# Crystals that contain manganese: maximum atomic spin moment and volume per atom

We ran PBE in VASP 6.6.1 on 11 crystals that contain manganese. What came out is the maximum atomic spin moment and volume per atom you see in the table. Everything is calculated except the mean atomic mass. That one you read off the formula.

<table>
<tr><th>crystal</th><th>max. spin moment of an atom (μB)</th><th>mean atomic mass (u)</th><th>volume per atom (Å³)</th></tr>
<tr><td>LaMnGe3 (P6_3/mmc)</td><td>2.31</td><td>82</td><td>19.3</td></tr>
<tr><td>Ti5Mn4Bi4 (R3m)</td><td>2.54</td><td>100</td><td>19.2</td></tr>
<tr><td>SrMn4As6 (P-1)</td><td>2.85</td><td>69</td><td>18.8</td></tr>
<tr><td>Mn10Ag3Pd (P6_3/mmc)</td><td>3.79</td><td>70</td><td>16.6</td></tr>
<tr><td>LaMnCu5 (Pnma)</td><td>3.83</td><td>73</td><td>15.8</td></tr>
<tr><td>Mn3Co3S8 (R-3m)</td><td>2.86</td><td>43</td><td>15.5</td></tr>
<tr><td>Mn2Al2Ga (P4/m)</td><td>2.46</td><td>47</td><td>13.7</td></tr>
<tr><td>Nb2MnFe3Si3 (Ima2)</td><td>2.76</td><td>55</td><td>13.2</td></tr>
<tr><td>Y2Mn12P7 (P-6)</td><td>2.55</td><td>50</td><td>12.8</td></tr>
<tr><td>Mn2IrC2 (Cmcm)</td><td>2.88</td><td>65</td><td>10.5</td></tr>
<tr><td>VMnB4 (Pmmm)</td><td>1.71</td><td>25</td><td>7.7</td></tr>
</table>

The volume per atom runs from 7.7 Å³ for VMnB4 up to 19.3 Å³ for LaMnGe3. Now compare the volume per atom with the mean atomic mass. A larger volume per atom mostly comes with a higher mean atomic mass. But look at Mn3Co3S8 and Mn2IrC2. Mn3Co3S8 has the larger volume per atom, 15.5 Å³ against 10.5 Å³. Yet its mean atomic mass is lower: 43 u against 65 u.